Computed shear modulus and volume per atom of crystals that contain gadolinium

The table below lists 9 crystals that contain gadolinium with their shear modulus and volume per atom. All of these values come from MACE-MPA-0 calculations run in MACE.

| crystal | structure | shear modulus (GPa) | volume per atom (Å³) |
|---|---|---|---|
| GdSc3O6 | Cm | 38 | 14.33 |
| Gd2YSbC | P4/mmm | 33 | 24.01 |
| GdB6 | Pm-3m | 77 | 9.96 |
| GdYAl2O6 | R32 | 104 | 10.45 |
| GdMg | CsCl type | 24 | 27.93 |
| GdYCuO4 | Cmcm | 60 | 12.88 |
| GdGa3O6 | R3 | 60 | 11.13 |
| KGdSn2O6 | P4/mmm | 85 | 13.53 |
| GdTlHg | P6_3/mmc | 21 | 26.23 |

The shear modulus is highest for GdYAl2O6 (104 GPa) and lowest for GdTlHg (21 GPa). In general, a higher shear modulus comes with a smaller volume per atom in this table, with some exceptions. One pair that breaks the pattern is KGdSn2O6 and GdGa3O6. The shear modulus of KGdSn2O6 is 85 GPa and that of GdGa3O6 is 60 GPa, yet the volume per atom of KGdSn2O6, 13.53 Å³, is larger than the 11.13 Å³ of GdGa3O6. The 5 crystals that contain oxygen have a mean shear modulus of 69 GPa. For the rest, the mean is 39 GPa.

One caution: from calculations like these we cannot tell whether all of these crystals can be made, and some of them exist only on paper.